# Results for crystals of three elements: lattice thermal conductivity at 300 K and formation energy

Calculated lattice thermal conductivity at 300 K and formation energy (method PET-OMat-S, code UPET) are tabulated for 9 crystals of three elements.

```
crystal      structure  lattice thermal conductivity at 300 K (W/(m K))  formation energy (eV/atom)
ScGaN2           P-4m2                                               49                     -1.0122
TiPtSn    half-Heusler                                               18                     -0.8427
GaAlP2           I-42d                                               38                     -0.5239
Ga2InP3           Imm2                                               40                     -0.3462
Ga3P2N            Imm2                                               37                     -0.3287
MgSnN2            R-3m                                               13                     -0.3126
CdSiP2           I-42d                                               12                     -0.2169
CsCd4P3         P4/mmm                                                1                     -0.1986
Ag2GeTe3        Cmc2_1                                                1                     -0.0919
```

Where the lattice thermal conductivity at 300 K is higher, the formation energy is usually lower. Ga2InP3 has a higher lattice thermal conductivity at 300 K than TiPtSn, 40 W/(m K) against 18 W/(m K), but a higher formation energy, -0.3462 eV/atom against -0.8427 eV/atom. This runs against the trend.